### Electron affinity, minimum direct gap and mean nearest-neighbour distance, films that contain cadmium

Calculated electron affinity, minimum direct gap and mean nearest-neighbour distance of 14 films that contain cadmium. Method PBEsol, program VASP 6.6.1.

```
crystal             crystal structure                    film  electron affinity (eV)  minimum direct gap (eV)  mean nearest-neighbour distance (Å)
ZnCd2Te3(010)                    Imm2                  13.5 Å                    3.87                    1.284                                 2.68
Cd2Pb3Te2S3(11-20)                R3m                   6.3 Å                    4.29                    0.384                                 2.69
MgCd4Se4S(100)                   Imm2                   4.3 Å                    3.79                    2.010                                 2.51
Cd4HgTe5(11-20)                   R3m                   9.2 Å                    4.00                    1.199                                 2.77
MgCdSeS(11-20)                      –  8 Å, Se at the surface                    3.95                    2.050                                 2.46
Cd5Te4Se(11-20)                   R3m                   4.5 Å                    3.50                    1.945                                 2.69
Cd2SnPb2S5(11-20)                 R3m                   6.0 Å                    4.39                    0.357                                 2.56
MgCd2C3N6(010)                   C2/m                  10.3 Å                    2.71                    2.566                                 1.48
MgZn3CdSe5(100)                  Imm2                   4.1 Å                    3.57                    2.181                                 2.41
Zn4CdSe5(11-20)                   R3m                   8.1 Å                    3.98                    1.730                                 2.42
Cd2HgF6(100)                     Immm                   5.8 Å                    5.18                    1.985                                 2.30
Cd2Pb3Te4Se(11-20)               R-3m                   4.4 Å                    3.87                    1.109                                 2.82
CdS(110)                  zinc blende                  12.4 Å                    4.51                    1.473                                 2.48
Cd4Te2SeS(11-20)                  R3m                   4.4 Å                    3.61                    1.978                                 2.60
```

Crystals with a larger minimum direct gap mostly have a smaller mean nearest-neighbour distance. An exception is Cd5Te4Se(11-20): its minimum direct gap is larger than that of Cd2SnPb2S5(11-20) (1.945 eV against 0.357 eV), yet its mean nearest-neighbour distance is larger (2.69 Å against 2.56 Å). Mean nearest-neighbour distance is largest for Cd2Pb3Te4Se(11-20) (2.82 Å) and smallest for MgCd2C3N6(010) (1.48 Å).